## Calculated band gap and effective electron mass of crystals of space group R-3c that contain oxygen

For 9 crystals of space group R-3c that contain oxygen we calculated the band gap and effective electron mass with PBEsol, using VASP 6.6.1, and collected the results in the table below.

| crystal | band gap (eV) | electron mass (mₑ) |
|---|---|---|
| PtPb4O6 | 0.3 | 0.39 |
| Zn3AgSbO6 | 0.4 | 0.25 |
| TaCuO3 | 0.7 | 0.57 |
| AgNbO3 | 1.1 | 0.42 |
| Ta4Ag2O11 | 2.2 | 0.47 |
| LiAsO3 | 2.4 | 0.41 |
| CdCO3 | 2.8 | 0.58 |
| Li2Ta4O11 | 3.5 | 1.34 |
| Na2Ta4O11 | 3.5 | 1.95 |

Across the table, a larger band gap tends to go with a larger effective electron mass. LiAsO3 and TaCuO3 are an example where the tendency fails: the band gap of LiAsO3 is larger (2.4 eV against 0.7 eV), and still its effective electron mass, 0.41 mₑ, is smaller than the 0.57 mₑ found for TaCuO3.